### Table of maximum zone-centre phonon frequency without LO shift and formation energy for crystals that contain tin

The table below gives the maximum zone-centre phonon frequency without LO shift and formation energy of 12 crystals that contain tin, calculated with MACE-MPA-0 in MACE. The mean atomic mass follows from the formula of each crystal and was not calculated. Keep in mind that such calculations say nothing about whether every one of these crystals can actually be made, and some are known only on paper.

| crystal | max. phonon at Γ, no LO shift (cm⁻¹) | formation energy (eV/atom) | mean atomic mass (u) |
|---|---|---|---|
| Sn3N4 (P31c) | 698.35 | 0.2442 | 58.9 |
| Cu2AgSn (F-43m) | 154.95 | 0.1217 | 88.4 |
| BaSnS3 (P6_3/mmc) | 320.57 | −1.0392 | 70.4 |
| Cu4SiSnO8 (P2/m) | 673.19 | −1.2151 | 37.8 |
| TiSnSe4 (I-4m2) | 206.49 | −0.5049 | 80.4 |
| HfAl2SnO6 (R3) | 695.72 | −2.7424 | 44.7 |
| Ca2TiSnO6 (Amm2) | 765.12 | −2.7533 | 34.3 |
| SiSn3O8 (R-3) | 707.73 | −1.8836 | 42.7 |
| ZrSnPb2O6 (I4mm) | 726.62 | −2.0649 | 72.0 |
| SrSnS3 (P6_3mc) | 329.02 | −0.9238 | 60.5 |
| CdSnTe3 (R3m) | 115.62 | −0.2026 | 122.8 |
| SrCaTiSnO6 (Pmmm) | 780.68 | −2.7648 | 39.0 |

A higher maximum zone-centre phonon frequency without LO shift usually goes with a lower mean atomic mass in this table. This is a tendency, and it has exceptions. The tendency does not hold everywhere. Take ZrSnPb2O6 and Cu4SiSnO8: ZrSnPb2O6 has the higher maximum zone-centre phonon frequency without LO shift, 726.62 cm⁻¹ against 673.19 cm⁻¹, but its mean atomic mass of 72.0 u is higher than the 37.8 u of Cu4SiSnO8.